## Work function, mean nearest-neighbour distance and band gap of films with (010) faces that contain sulfur

Here are 8 films with (010) faces that contain sulfur, each with its work function, mean nearest-neighbour distance and band gap as calculated with PBEsol in the unnamed code.

| crystal | crystal structure | film | work function (eV) | mean nearest-neighbour distance (Å) | band gap (eV) |
|---|---|---|---|---|---|
| Cu2GeSe2S(010) | Imm2 | 11.5 Å | 4.89 | 2.27 | 0.0 |
| PdSeS(010) | Pca2_1 | 17.1 Å | 4.40 | 2.27 | 0.0 |
| Co3Te4S2(010) | – | 9 Å, S at the surface | 5.04 | 2.37 | 0.0 |
| Cu2GeTe2S(010) | – | 13 Å, S at the surface | 4.82 | 2.39 | 0.0 |
| V2SbTeS(010) | P2_1/m | 9.9 Å | 4.58 | 2.42 | 0.0 |
| Ti3SeS2(010) | Cm | 8.2 Å | 3.74 | 2.42 | 0.0 |
| InS(010) | Pnnm | 10.7 Å | 4.36 | 2.57 | 0.0 |
| Sc6As2S(010) | C2/m | 7.4 Å | 3.33 | 2.59 | 0.0 |

Ordering the crystals by rising mean nearest-neighbour distance puts them roughly in order of falling work function. Cu2GeTe2S(010) and PdSeS(010) go against this. Cu2GeTe2S(010) has the larger mean nearest-neighbour distance (2.39 Å against 2.27 Å), yet its work function is larger (4.82 eV against 4.40 eV).